# Crystals that contain antimony: calculated mean nearest-neighbour distance and minimum direct gap

For 11 crystals that contain antimony, the mean nearest-neighbour distance and minimum direct gap were calculated with optB88-vdW in CP2K. The results are given in the following table.

| crystal | mean nearest-neighbour distance (Å) | minimum direct gap (eV) |
|---|---|---|
| SnSb2Te4 (R-3m) | 3.136 | 0.20 |
| GeSb2Te2Se2 (R3m) | 2.919 | 0.22 |
| Sb2S3 (R-3m) | 2.768 | 0.23 |
| AlGaSbP (Pmm2) | 2.496 | 0.33 |
| AuSbF4 (Cmmm) | 2.271 | 0.47 |
| Na3Sb (P6_3/mmc) | 3.130 | 0.48 |
| Al2GaSb3 (Imm2) | 2.701 | 0.68 |
| Al7Sb2P5 (R3m) | 2.419 | 0.72 |
| OsSbS (P2_1/c) | 2.456 | 1.14 |
| AlSb (zinc blende) | 2.701 | 1.37 |
| NbSbF8 (Cmmm) | 1.970 | 2.42 |

The minimum direct gap ranges from 0.20 eV for SnSb2Te4 to 2.42 eV for NbSbF8. A tendency is apparent: where the minimum direct gap is larger, the mean nearest-neighbour distance is usually smaller. The tendency is not followed by AlSb and AuSbF4. Here AlSb has the larger minimum direct gap, 1.37 eV compared with 0.47 eV, while its mean nearest-neighbour distance of 2.701 Å is larger than the value of 2.271 Å for AuSbF4.